For 14 crystals that contain tellurium, effective electron mass and mean nearest-neighbour distance were computed using rev-vdW-DF2 in VASP 6.6.1, and the results are collected below. Unlike the other columns, the mean atomic mass needs no calculation, only the formula.

| crystal | structure | electron mass (mₑ) | mean atomic mass (u) | mean nearest-neighbour distance (Å) |
|---|---|---|---|---|
| GeSb2Te2S2 | R3m | 0.182 | 91 | 2.82 |
| WMo3Te6S2 | Pm | 0.599 | 108 | 2.57 |
| IrTe6Br3 | R-3c | 0.303 | 120 | 2.77 |
| W2Mo2Te7S | Cm | 0.581 | 124 | 2.65 |
| Ge2TeS | R3m | 0.344 | 76 | 2.71 |
| WTeSe | Pnnm | 0.431 | 130 | 2.61 |
| Mo4TeS7 | R3m | 0.660 | 61 | 2.44 |
| Hg2TeO4 | P2/c | 0.196 | 85 | 1.98 |
| W4TeS7 | R3m | 0.569 | 91 | 2.44 |
| Ge4TeSeS2 | Cm | 0.227 | 70 | 2.51 |
| Ge8Te3SeS4 | Cm | 0.332 | 73 | 2.52 |
| Ge4TeSeS2 | Pm | 0.301 | 70 | 2.50 |
| Sc2TeSe2 | R-3m | 0.682 | 75 | 2.70 |
| GeBi2Te2Se2 | R3m | 0.144 | 129 | 2.93 |

The effective electron mass and the mean nearest-neighbour distance do not follow each other in any clear way here. Averaged over the 3 crystals that contain molybdenum, the effective electron mass is 0.613 mₑ, against 0.337 mₑ for the rest. Of all entries, Sc2TeSe2 has the largest effective electron mass (0.682 mₑ) and GeBi2Te2Se2 the smallest (0.144 mₑ).